Calculated maximum gap near the Fermi level and substitution energy of point defects in crystals that contain hafnium

The table below lists 6 point defects in crystals that contain hafnium with their maximum gap near the Fermi level and substitution energy. All values were calculated with PBEsol in ABINIT.

```
crystal	crystal structure	defect	max. gap near the Fermi level (eV)	substitution energy (eV)
HfSnO4	Cmmm	Y-doped, −0.8% biaxial strain in the (010) plane, cell of 24 atoms	2.664	3.1
Li2HfMoO6	R3	W-doped, cell of 40 atoms	2.537	-1.0
HfSiO4	F-43m	Ag-doped, cell of 24 atoms	2.315	12.3
Hf2SiSnO8	I-4m2	Bi-doped, cell of 24 atoms	1.808	8.4
HfSO	P2_13	As-doped, cell of 24 atoms	1.744	3.3
HfSn3O8	P2/m	Bi-doped, cell of 24 atoms	1.129	2.7
```

Among these crystals, Ag-doped HfSiO4 has the highest substitution energy (12.3 eV) and W-doped Li2HfMoO6 the lowest (−1.0 eV). In this table there is no clear relation between substitution energy and maximum gap near the Fermi level. We consider neutral defects only, with energies for atoms exchanged with the pure elements.